What follows is a table of density, mean nearest-neighbour distance, formation energy and maximum atomic spin moment for 12 crystals that contain iron, all of it calculated with r2SCAN+rVV10 in the unnamed code.

```
crystal               density (g/cm³)  mean nearest-neighbour distance (Å)  formation energy (eV/atom)  max. spin moment of an atom (μB)
La2ScFeO6 (R-3)                  6.25                               2.0909                      −3.342                              3.92
In2FeF4 (I4/mmm)                 5.25                               2.2458                      −1.933                              3.47
Fe2Ni (antifluorite)             6.97                               2.3623                       0.431                              3.06
TiFeCl6 (R3)                     2.88                               2.3774                      −1.607                              3.75
Ga2Fe2Se5 (P-3m1)                5.43                               2.4459                      −0.445                              3.56
FeCo (CsCl type)                 8.42                               2.4494                      −0.232                              3.08
AlIn2Fe3Co6 (Immm)               8.68                               2.4659                      −0.118                              3.04
Fe7Ni2 (P-31m)                   8.06                               2.4835                       0.037                              2.94
Mn2Fe2Ni5Pt (P4mm)               9.86                               2.4901                      −0.144                              3.66
ZrFe6Ge4 (R-3m)                  7.94                               2.5093                      −0.238                              2.78
Fe7Ru (Fm-3m)                    8.22                               2.6001                       0.153                              2.98
FeRu5Sn6 (C2/m)                  9.13                               2.6573                      −0.069                              2.98
```

The mean nearest-neighbour distances range from 2.0909 Å for La2ScFeO6 up to 2.6573 Å for FeRu5Sn6. The mean nearest-neighbour distance and the density largely move in step: the larger the one, the higher the other, as a rule. The tendency does not hold for TiFeCl6 compared with La2ScFeO6. Although the mean nearest-neighbour distance of TiFeCl6 is larger (2.3774 Å against 2.0909 Å), its density, 2.88 g/cm³, is lower than the 6.25 g/cm³ of La2ScFeO6. ZrFe6Ge4 and FeCo also go against the trend. With 2.5093 Å, the mean nearest-neighbour distance of ZrFe6Ge4 is larger than the 2.4494 Å of FeCo, but its density is lower, at 7.94 g/cm³ compared with 8.42 g/cm³.